All values in the table below are results of calculations with r2SCAN+D3(BJ) in the unnamed plane-wave code. They give the elastic constant C13 and transverse speed of sound of 7 crystals of space group P-3m1.

```
crystal     C13 (GPa)  transverse speed of sound (km/s)
ScGaAu2Se4         48                              1.47
ScGaAu2S4          59                              1.87
LuInCu2O4         108                              2.31
ScGaAu2O4         116                              2.32
GaInCu2O4         114                              2.70
ScInCu2O4         111                              2.80
AlInCu2O4         113                              2.97
```

A higher elastic constant C13 goes, as a rule, with a higher transverse speed of sound. An exception is ScGaAu2O4 compared with ScInCu2O4. Although ScGaAu2O4 has the higher elastic constant C13, 116 GPa against 111 GPa, its transverse speed of sound of 2.32 km/s is lower than the 2.80 km/s of ScInCu2O4. Descending the group in the series ScGaAu2O4 116 GPa, ScGaAu2S4 59 GPa, ScGaAu2Se4 48 GPa, the elastic constant C13 drops from each member to the next. The highest elastic constant C13 in the table belongs to ScGaAu2O4, with 116 GPa, and the lowest to ScGaAu2Se4, with 48 GPa. A mean elastic constant C13 of 112 GPa is found for the 4 crystals that contain indium, and one of 74 GPa for the rest.